Using Quantum ESPRESSO and WC, we calculated the minimum direct gap and electron affinity for 8 films that contain lead, and the table shows the results. These calculations start from structures that had already been relaxed with another method, PBEsol.

```
crystal          crystal structure                    film  minimum direct gap (eV)  electron affinity (eV)
PbCO3(010)                       –   8 Å, O at the surface                    3.561                     3.3
Pb3C3S2O7(010)                   –   8 Å, S at the surface                    2.220                     3.4
Pb3Se2C3O7(010)                  –  8 Å, Se at the surface                    1.757                     3.4
Ba2PbO4(001)                I4/mmm                  19.9 Å                    1.486                     2.7
Pb2SeS(11-20)                 R-3m                   8.5 Å                    1.210                     3.5
Pb2TeS(010)                      –   8 Å, S at the surface                    0.627                     4.3
PbTe(010)                        –  8 Å, Te at the surface                    0.545                     4.2
Pb2TeSe(010)                     –  8 Å, Se at the surface                    0.490                     4.4
```

There is a clear tendency here for a larger minimum direct gap to come with a smaller electron affinity. Pb3C3S2O7(010) and Ba2PbO4(001) go against this trend. Pb3C3S2O7(010) has the larger minimum direct gap (2.220 eV against 1.486 eV), yet its electron affinity is larger, at 3.4 eV against 2.7 eV. Averaged over the 3 crystals that contain tellurium, the electron affinity is 4.3 eV. Averaged over all the others, it is 3.3 eV.